### Volume per atom and band gap on the k-point mesh in crystals that contain germanium

None of the numbers in this table were measured. They are the volume per atom and band gap on the k-point mesh of 7 crystals that contain germanium, computed with PBE+U in VASP 6.6.1. A gap below 0.1 eV counts as zero. The mean atomic mass in the table is not a result of the calculations. It follows directly from the chemical formula.

```
crystal      structure  mean atomic mass (u)  volume per atom (Å³)  gap on the k-point mesh (eV)
CsFeGe3O8           C2                 41.13                 18.01                          3.13
Na3VGe2O7     P6_3/mmc                 29.01                 15.05                          1.58
CoGe2PbO7         Cmcm                 47.58                 14.68                          1.52
Eu2Al2GeS7     P-42_1m                 54.58                 25.04                          1.19
EuFe6Ge2Sn4     P6/mmm                 85.16                 16.65                          0.00
Gd3Ir6Si2Ge   P6_3/mmc                146.16                 17.46                          0.00
EuMn6Ge2Sn4     P6/mmm                 84.75                 17.09                          0.00
```

As a rule of thumb, the band gap on the k-point mesh runs against the mean atomic mass here. A crystal whose mean atomic mass is higher mostly has a band gap on the k-point mesh that is smaller. One exception is CsFeGe3O8. Its mean atomic mass of 41.13 u is higher than the 29.01 u of Na3VGe2O7, but its band gap on the k-point mesh, at 3.13 eV, is larger than that of Na3VGe2O7, at 1.58 eV. On average, the band gap on the k-point mesh is 2.08 eV for the 3 crystals that contain oxygen and 0.30 eV for the remaining ones. Whether every crystal listed here can actually be made is a question these calculations do not answer, and some of them have so far existed only in theory.